The minimum direct gap and effective hole mass in this table belong to 7 crystals of space group I-42m that contain sulfur and result from calculations with MVS in VASP 6.6.1. The structures come from an earlier relaxation with r2SCAN, not with the method used here. The formula alone fixes the mean atomic mass, so this column does not come from the calculations.

```
crystal    mean atomic mass (u)  minimum direct gap (eV)  hole mass (mₑ)
ScGaCu2S4                 46.25                      1.6           1.409
Be2GaCuS4                 34.94                      3.0           0.739
Be2InCuS4                 40.58                      2.6           0.701
AlGaAg2S4                 55.09                      2.1           0.642
GaAg2BiS4                 77.84                      1.5           0.637
GaCu2BS4                  41.98                      1.4           0.529
GaTlCu2S4                 66.18                      0.3           0.300
```

In general, a larger effective hole mass goes with a larger minimum direct gap in this table. Compare ScGaCu2S4 and Be2InCuS4: the effective hole mass is 1.409 mₑ for ScGaCu2S4 and 0.701 mₑ for Be2InCuS4, while the minimum direct gap is 1.6 eV and 2.6 eV. So ScGaCu2S4 has the larger effective hole mass but a smaller minimum direct gap. The effective hole mass is largest for ScGaCu2S4, at 1.409 mₑ, and smallest for GaTlCu2S4, at 0.300 mₑ.